Crystals that contain phosphorus compared by maximum zone-centre phonon frequency without LO shift, formation energy and mean nearest-neighbour distance

The table lists the maximum zone-centre phonon frequency without LO shift, formation energy and mean nearest-neighbour distance of 11 crystals that contain phosphorus, calculated with PBEsol in the unnamed code.

```
crystal,structure,"max. phonon at Γ, no LO shift (cm⁻¹)",formation energy (eV/atom),mean nearest-neighbour distance (Å)
In4SbAs2P,Cm,300.45,-0.142,2.61
In3Sb2P,Imm2,301.33,-0.092,2.64
Al2In4As3P3,Cm,388.14,-0.288,2.49
TaNbP2,Pmma,398.13,-0.648,2.52
Al2BiP,P3m1,414.32,-0.115,2.48
Cd2SiSnP4,I-4,452.71,-0.150,2.36
AlGa7P8,P-4m2,460.43,-0.428,2.36
Al6AsP5,P3m1,471.67,-0.551,2.37
Li3PS4,I-42m,529.16,-0.954,2.19
AlGaPN,Pm,664.66,-0.581,2.03
TiGeP2O,Cc,716.88,-0.716,1.99
```

The maximum zone-centre phonon frequency without LO shift ranges from 300.45 cm⁻¹ for In4SbAs2P to 716.88 cm⁻¹ for TiGeP2O. Crystals with a larger mean nearest-neighbour distance mostly have a lower maximum zone-centre phonon frequency without LO shift. Al6AsP5 breaks the pattern relative to Cd2SiSnP4. Its mean nearest-neighbour distance is larger (2.37 Å against 2.36 Å), and still its maximum zone-centre phonon frequency without LO shift is higher (471.67 cm⁻¹ against 452.71 cm⁻¹). The mean maximum zone-centre phonon frequency without LO shift is 329.97 cm⁻¹ for the 3 crystals that contain indium and 513.50 cm⁻¹ for all others.

Whether every one of these crystals can be made remains open, since calculations of this kind do not show it. Some exist only on paper.